Calculated volumes per atom for 7 crystals of space group P4/mmm that contain arsenic. Method PBEsol, program SIESTA. Mean atomic mass: taken from the formula, not computed.

\begin{tabular}{lrr}
\hline
crystal & mean atomic mass (u) & volume per atom (Å³) \\
\hline
RbZn4As3 & 71 & 21.665 \\
Li5HfAs2N & 42 & 14.735 \\
CsZn4As3 & 77 & 22.371 \\
KZn4As3 & 66 & 21.041 \\
Li5ZrAs2N & 32 & 15.068 \\
LiCu4As2P & 55 & 18.948 \\
Li5TiAs2N & 27 & 13.591 \\
\hline
\end{tabular}

The largest volume per atom belongs to CsZn4As3 (22.371 Å³) and the smallest to Li5TiAs2N (13.591 Å³). Crystals with a larger volume per atom mostly have a higher mean atomic mass as well. Exception: Li5ZrAs2N has the larger volume per atom (15.068 Å³ vs 14.735 Å³ for Li5HfAs2N), but its mean atomic mass is lower (32 u vs 42 u). Li5TiAs2N 13.591 Å³, Li5ZrAs2N 15.068 Å³, Li5HfAs2N 14.735 Å³. No steady trend in volume per atom down the group. The results do not establish that all these crystals can be prepared. Several may exist only on paper.